### Minimum direct gaps for a set of crystals that contain sulfur

Listed: minimum direct gaps of 15 crystals that contain sulfur, computed with HSE03 in VASP. The crystal structures had been relaxed with a different method, PBE, before these calculations. No calculation was needed for the mean atomic mass, which follows directly from the formula.

```
crystal	structure	minimum direct gap (eV)	mean atomic mass (u)
AsPS4	I-4	1.575	39.0
ReTeS	F-43m	0.975	115.3
YPS4	I-4	2.790	41.4
Al2CuAgS4	I-4	2.699	44.2
Na3PSe2S2	Fmm2	2.361	40.3
Pb3SeS2	C2/m	0.795	127.4
ZnSO4	Pnma	5.632	26.9
Cd2SeS	P3m1	1.444	84.0
K5NaS3	P-62m	2.083	35.0
Zn3TeS2	I-4m2	1.867	64.6
ZnS	P6_3mc	3.048	48.7
Al2CdS4	I-4	3.679	42.1
Ag4SeS	Amm2	1.259	90.4
CuBiS2	Pnma	1.217	84.2
CdS	zinc blende	1.874	72.2
```

The minimum direct gap ranges from 0.795 eV for Pb3SeS2 to 5.632 eV for ZnSO4. A tendency is seen: as the mean atomic mass rises, the minimum direct gap mostly falls.

Compare ZnS (mean atomic mass 48.7 u, minimum direct gap 3.048 eV) with AsPS4 (mean atomic mass 39.0 u, minimum direct gap 1.575 eV). ZnS has the higher mean atomic mass, yet the larger minimum direct gap. Averaged over the 3 crystals that contain zinc, the minimum direct gap is 3.516 eV. Over the remaining crystals it is 1.896 eV.